## Table of density, Fermi velocity and volume per atom for crystals that contain lead

For 9 crystals that contain lead, the density, Fermi velocity and volume per atom below were calculated with WC using SIESTA 5.4.2.

```
crystal,density (g/cm³),mean Fermi velocity (×10⁵ m/s),volume per atom (Å³)
SnPb (Pmma),7.007,6.4,38.62
SnPb (NiAs type),8.547,10.1,31.66
SrPb (Cmcm),6.897,4.9,35.49
Zn2Pb (antifluorite),8.043,10.8,23.26
Li3Pb (Fm-3m),5.087,8.3,18.61
Li2AgPb (F-43m),7.395,10.2,18.47
GePb2C (R3m),8.097,5.6,25.59
In3Pb (Cmmm),8.392,11.2,27.29
Ti2CdPb (Pmmm),8.969,3.1,19.22
```

The Fermi velocity and the volume per atom show no clear relation in this table. In3Pb has the highest Fermi velocity in the table (11.2 ×10⁵ m/s), Ti2CdPb the lowest Fermi velocity (3.1 ×10⁵ m/s).